Point defects in crystals that contain germanium, distance to the site's neighbours, density of states near the Fermi level and change in volume per atom from calculation

For 14 point defects in crystals that contain germanium, distance to the site's neighbours, density of states near the Fermi level and change in volume per atom were computed at the PBEsol level using the unnamed plane-wave code and are summarized in the table.

```
crystal,crystal structure,defect,mean distance to neighbours (Å),DOS within 0.4 eV of the Fermi level (states/eV per atom),change in volume (%)
Ac4LiHgGe2,R-3m,25% Ba,3.39,0.770,1.7
Hf5Ge3,P6_3/mcm,"Ta-doped, cell of 32 atoms",3.16,0.530,-0.6
Zr5Ge3,P6_3/mcm,"Sn-doped, cell of 32 atoms",2.99,0.550,1.2
Sc4Ge3,I-43d,8.33% Sn,2.92,0.530,1.5
TiSiGe,Fdd2,25% Zr,2.79,0.348,4.1
Ta2W3Si8Ge2,Fmm2,25% Bi,2.74,0.261,2.6
WSiGe,I4mm,"Sn-doped, cell of 27 atoms",2.73,0.202,1.8
Ta2W2Si7Ge,Cm,14.3% As,2.67,0.269,1.5
W4Si5Ge3,Cm,"V-doped, cell of 36 atoms",2.62,0.202,-0.4
Ni8Si7Ge,Cm,6.25% Ag,2.58,0.296,2.3
Ni2SiGe,P2_1/m,25% Co,2.50,0.311,-1.0
Si2GeSn,P3m1,"P-doped, cell of 36 atoms",2.49,0.177,-0.6
Ge7Pb,Pmm2,"N-doped, cell of 32 atoms",2.22,0.152,-3.0
HfWGeC,R3m,"N-doped, cell of 28 atoms",2.19,0.425,-0.2
```

The data show a general trend of distance to the site's neighbours rising with density of states near the Fermi level. For N-doped HfWGeC and Sn-doped WSiGe the trend does not hold: N-doped HfWGeC has the higher density of states near the Fermi level (0.425 states/eV per atom, 0.202 states/eV per atom for Sn-doped WSiGe), and its distance to the site's neighbours of 2.19 Å is smaller than the 2.73 Å of Sn-doped WSiGe. The distance to the site's neighbours ranges from 2.19 Å for N-doped HfWGeC to 3.39 Å for Ac4LiHgGe2 with 25% Ba.